**Crystals of space group Imm2 that contain oxygen: volume per atom and minimum direct gap**

The table below holds calculated values of volume per atom and minimum direct gap for 6 crystals of space group Imm2 that contain oxygen. All of them come from r2SCAN+rVV10 runs in the unnamed plane-wave code.

| crystal | volume per atom (Å³) | minimum direct gap (eV) |
|---|---|---|
| CaHf2PbO6 | 13.275 | 3.9 |
| SrSc2HfO6 | 12.563 | 4.5 |
| ZnCd2O3 | 14.456 | 0.2 |
| BaHf2PbO6 | 14.326 | 4.4 |
| Ge3Sn5O8 | 15.900 | 0.7 |
| SrHf2PbO6 | 13.682 | 4.1 |

The table shows a tendency for the volume per atom to decrease as the minimum direct gap increases. Compare BaHf2PbO6 with CaHf2PbO6: BaHf2PbO6 has the larger minimum direct gap (4.4 eV versus 3.9 eV) but the larger volume per atom (14.326 Å³ versus 13.275 Å³). Along CaHf2PbO6 3.9 eV, SrHf2PbO6 4.1 eV, BaHf2PbO6 4.4 eV, one element descends its group and the minimum direct gap rises step by step.